We calculated the electron affinity, band gap and ionisation energy of 7 films that contain aluminium with PBE. The calculations were run in SIESTA 5.4.2. The results are in the table. The crystal structures were relaxed with PBEsol before these calculations.

| crystal | crystal structure | film | electron affinity (eV) | band gap (eV) | ionisation energy (eV) |
|---|---|---|---|---|---|
| YScAlN3(11-20) | P3m1 | 8.0 Å | 2.2 | 0.70 | 2.89 |
| AlAs(11-20) | wurtzite | 12.0 Å | 3.7 | 1.63 | 5.32 |
| MgAlInO4(11-20) | R3m | 4.9 Å | 3.8 | 1.74 | 5.49 |
| Al3In2As5(11-20) | R3m | 8.3 Å | 3.9 | 1.17 | 5.07 |
| Al4GaAs5(100) | Imm2 | 8.0 Å | 4.0 | 1.18 | 5.16 |
| AlGaIn2As4(010) | Cm | 10.4 Å | 4.0 | 0.89 | 4.89 |
| Al2Ga3AsP4(010) | Cm | 7.8 Å | 4.1 | 1.22 | 5.34 |

There is a trend in the table. Crystals with a higher ionisation energy tend to have a larger band gap. Compare Al2Ga3AsP4(010) with AlAs(11-20). The ionisation energy is higher for Al2Ga3AsP4(010) (5.34 eV) than for AlAs(11-20) (5.32 eV). But the band gap of Al2Ga3AsP4(010) (1.22 eV) is smaller than that of AlAs(11-20) (1.63 eV). Of all the crystals, MgAlInO4(11-20) has the largest band gap (1.74 eV). YScAlN3(11-20) has the smallest band gap (0.70 eV).